### Debye temperature and volume per atom for crystals of two elements

Below are 8 crystals of two elements with their Debye temperature and volume per atom. All values come from rVV10 calculations run in the unnamed code.

| crystal | structure | elastic Debye temperature (K) | volume per atom (Å³) |
|---|---|---|---|
| GeTe | rock salt | 273.26 | 28.28 |
| VTe2 | Pa-3 | 274.90 | 26.39 |
| ZrSe2 | Pca2_1 | 267.00 | 24.03 |
| GeSe | rock salt | 321.40 | 23.60 |
| PdSe2 | Pa-3 | 191.00 | 21.19 |
| ThC | rock salt | 325.72 | 19.61 |
| TiN | rock salt | 901.92 | 9.76 |
| BN | wurtzite | 1880.38 | 6.04 |

Across the table the volume per atom ranges from 6.04 Å³ for BN to 28.28 Å³ for GeTe. The Debye temperature and the volume per atom tend to move in opposite directions: where the Debye temperature is higher, the volume per atom is usually smaller. VTe2 goes against this tendency. Its Debye temperature is higher than that of PdSe2 (274.90 K against 191.00 K), yet its volume per atom is larger (26.39 Å³ against 21.19 Å³).